Crystals of space group Pmmm that contain sulfur compared by lattice parameter c, volume per atom and lattice parameter b

Here are 10 crystals of space group Pmmm that contain sulfur with their lattice parameter c, volume per atom and lattice parameter b. The values come from PET-MAD-S 1.6 calculations run in UPET 0.3.1. The mean atomic mass is taken from the formula, not from any of the calculations.

| crystal | c (Å) | volume per atom (Å³) | b (Å) | mean atomic mass (u) |
|---|---|---|---|---|
| Hg2Sn2Te3S | 8.562 | 28.43 | 6.2836 | 131.7 |
| Sn4Se3S | 8.463 | 26.76 | 5.9844 | 93.0 |
| Cd4Se3S | 7.958 | 22.23 | 5.6263 | 89.8 |
| Ge2Sn2Te3S | 8.531 | 27.75 | 6.1204 | 99.7 |
| Pb4Se3S | 8.686 | 28.88 | 6.1371 | 137.2 |
| CdZnS2 | 11.197 | 18.20 | 5.2979 | 60.5 |
| Ge4SeS3 | 7.754 | 20.55 | 5.4797 | 58.2 |
| Pb4SeS3 | 8.538 | 27.47 | 6.0354 | 125.5 |
| Sn4SeS3 | 8.318 | 25.42 | 5.8825 | 81.2 |
| In4SeSO4 | 11.756 | 17.34 | 4.1000 | 63.4 |

The largest lattice parameter b here belongs to Hg2Sn2Te3S, at 6.2836 Å. The smallest lattice parameter b belongs to In4SeSO4, at 4.1000 Å. Crystals with a larger volume per atom mostly have a larger lattice parameter b as well, though not in every case. Pb4Se3S doesn't fit that tendency. Its volume per atom is larger than that of Hg2Sn2Te3S (28.88 Å³ against 28.43 Å³), yet its lattice parameter b is smaller (6.1371 Å against 6.2836 Å).